## Crystals of space group Pm: densities of states near the Fermi level

For 13 crystals of space group Pm, we calculated the densities of states near the Fermi level. The calculations used PBEsol and were carried out in FLEUR. A separate method, r2SCAN, was used to relax the structures first. The mean atomic mass comes from the formula alone, not from the calculations.

```
crystal      mean atomic mass (u)  DOS within 0.2 eV of the Fermi level (states/eV per atom)
CoNi3Si3Ge                   49.0                                                       0.30
Ni3PdSi4                     49.4                                                       0.31
Co3PtSi2Ge2                  71.7                                                       0.41
Ni3Cu3Sn2                    75.5                                                       0.50
Ni3Ag3Sn2                    92.1                                                       0.53
Ni4SiGe3                     60.1                                                       0.28
Ni3PtSi2Ge2                  71.6                                                       0.31
CoNi3SiGe3                   60.1                                                       0.33
Pt2Ir2SiGe3                 127.6                                                       0.15
Ni3IrSi2Ge2                  71.2                                                       0.29
Ti3IrSi4                     56.0                                                       0.56
HfTiV2Si4                    55.1                                                       0.66
Ni3Au3Sn2                   125.6                                                       0.52
```

HfTiV2Si4 has the highest density of states near the Fermi level in the table. The lowest belongs to Pt2Ir2SiGe3. In this table, the density of states near the Fermi level and the mean atomic mass show no clear relation. On average, the density of states near the Fermi level is 0.30 states/eV per atom for the 7 crystals that contain germanium. For the rest, it is 0.51 states/eV per atom.